# Table of volume per atom and band gap for crystals that contain nitrogen

Below are calculated volume per atom and band gap for 11 crystals that contain nitrogen. Method: PBEsol, program: VASP.

| crystal | structure | volume per atom (Å³) | band gap (eV) |
|---|---|---|---|
| Ca4ZnCdN4 | Cmmm | 16.266 | 0.32 |
| Mn2NClF2 | Pmmm | 12.298 | 0.00 |
| Hf3C2N | P-3m1 | 11.945 | 0.00 |
| Sc4In3N7 | Cm | 11.811 | 1.53 |
| Al2Ga9InN12 | Cm | 11.507 | 1.97 |
| Sc3AlIn3N7 | Cm | 11.412 | 1.28 |
| Si5PbN8 | Pm | 11.395 | 1.58 |
| GaN | R3m | 11.360 | 1.79 |
| HfNb7N8 | P2/m | 10.616 | 0.00 |
| HfTiNbN3 | Cmcm | 10.455 | 0.00 |
| ZrVMoN3 | I4mm | 10.414 | 0.00 |

The 3 crystals that contain indium have a mean band gap of 1.59 eV, the others one of 0.46 eV. There is no clear trend linking volume per atom to band gap among these crystals.